Using Quantum ESPRESSO 7.5 at the rev-vdW-DF2 level, the distance to the site's neighbours and substitution energy were worked out for 7 point defects in crystals that contain tellurium, as the table shows.

| crystal | crystal structure | defect | mean distance to neighbours (Å) | substitution energy (eV) |
|---|---|---|---|---|
| WMoTe2Se2 | P-6m2 | V-doped, cell of 24 atoms | 2.523 | -0.501 |
| TiTe2 | CdI2 type | Se-doped, cell of 27 atoms | 2.555 | -0.616 |
| ZnSnTeSe | P3m1 | Al-doped, cell of 32 atoms | 2.570 | -0.035 |
| Mo4Te7Se | P3m1 | Sb-doped, cell of 36 atoms | 2.737 | 0.992 |
| Sc2Ge2Te5 | P-3m1 | As-doped, cell of 36 atoms | 2.758 | 0.494 |
| GaGe2SbTe5 | P3m1 | Cd-doped, cell of 36 atoms | 3.004 | -0.032 |
| ScGe2SbTe5 | P3m1 | Bi-doped, cell of 36 atoms | 3.133 | 0.496 |

Crystals with a larger distance to the site's neighbours mostly had a higher substitution energy as well. One exception was Cd-doped GaGe2SbTe5 compared with Sb-doped Mo4Te7Se. Its distance to the site's neighbours was larger, at 3.004 Å versus 2.737 Å, but its substitution energy, at -0.032 eV, was lower than the 0.992 eV of Sb-doped Mo4Te7Se. Among these crystals, Sb-doped Mo4Te7Se had the highest substitution energy, at 0.992 eV, and Se-doped TiTe2 the lowest, at -0.616 eV. Each defect carried no charge, and its energy was counted relative to the pure elements with which atoms were exchanged.